# Table: density and mean nearest-neighbour distance for crystals of space group P3_121

For 8 crystals of space group P3_121 we calculated the density and mean nearest-neighbour distance with r2SCAN+rVV10 in VASP, and the results are in the table below. The mean atomic mass column is taken from the formula rather than from the calculations.

| crystal | density (g/cm³) | mean nearest-neighbour distance (Å) | mean atomic mass (u) |
|---|---|---|---|
| B2O3 | 2.61 | 1.3689 | 13.9 |
| B2S3 | 2.21 | 1.8030 | 23.6 |
| S | 2.16 | 2.0659 | 32.1 |
| B2Se3 | 4.02 | 1.9420 | 51.7 |
| HgO | 11.18 | 2.0674 | 108.3 |
| CdTe | 6.44 | 2.8568 | 120.0 |
| Te | 6.16 | 2.8565 | 127.6 |
| HgTe | 8.75 | 2.7323 | 164.1 |

On the whole, the mean atomic mass and the mean nearest-neighbour distance go up together: a higher mean atomic mass tends to come with a larger mean nearest-neighbour distance. HgTe and CdTe go the other way. Although the mean atomic mass of HgTe (164.1 u) is higher than that of CdTe (120.0 u), the mean nearest-neighbour distance of HgTe (2.7323 Å) is smaller than that of CdTe (2.8568 Å). The largest mean nearest-neighbour distance in the table belongs to CdTe (2.8568 Å), the smallest mean nearest-neighbour distance to B2O3 (1.3689 Å).